For 15 films that contain oxygen, the minimum direct gap, electron affinity and ionisation energy were calculated with PBEsol, using SIESTA. The table collects the results. The structures used here come from an earlier relaxation with PBE.

| crystal | crystal structure | film | minimum direct gap (eV) | electron affinity (eV) | ionisation energy (eV) |
|---|---|---|---|---|---|
| LuNbO4(001) | P2_1 | 10.7 Å | 2.874 | 0.92 | 3.7 |
| RbLuSO(11-20) | R3m | 7.4 Å | 2.497 | 1.49 | 4.0 |
| ZrHfO4(001) | P2_1 | 10.6 Å | 3.125 | 0.98 | 4.1 |
| Mg3CdO4(010) | C2/m | 7.7 Å | 0.772 | 3.58 | 4.4 |
| Sr2TiSnO6(100) | I4/m | 8.5 Å | 2.363 | 3.54 | 5.9 |
| GaInO3(0001) | R-3 | 14.3 Å | 1.533 | 4.64 | 6.1 |
| In2O3(010) | Pbcn | 8.4 Å | 0.240 | 6.00 | 6.2 |
| TaNbO5(010) | Cm | 7.7 Å | 2.701 | 4.01 | 6.3 |
| LiTaO3(0001) | R-3 | 14.5 Å | 4.407 | 2.36 | 6.8 |
| WO3(11-20) | P6/mmm | 8.7 Å | 0.687 | 6.27 | 6.8 |
| HfO2(001) | Pbca | 5.1 Å | 2.825 | 4.30 | 7.0 |
| In2Ge2O7(110) | C2/m | 10.6 Å | 1.508 | 5.88 | 7.2 |
| ZnWO4(001) | P2/c | 7.5 Å | 2.843 | 4.70 | 7.4 |
| AlGaWO6(100) | P-42_1m | 6.9 Å | 1.869 | 5.77 | 7.6 |
| GeSnO4(010) | P2_1/c | 4.7 Å | 1.840 | 6.23 | 8.1 |

The minimum direct gap ranges from 0.240 eV for In2O3(010) to 4.407 eV for LiTaO3(0001). In general, the minimum direct gap is smaller where the electron affinity is larger, though not in every case. The tendency does not hold for ZnWO4(001) and Mg3CdO4(010). The electron affinity of ZnWO4(001) is larger (4.70 eV against 3.58 eV), but its minimum direct gap is larger (2.843 eV against 0.772 eV). The 3 crystals that contain indium have a mean minimum direct gap of 1.094 eV, the others one of 2.400 eV.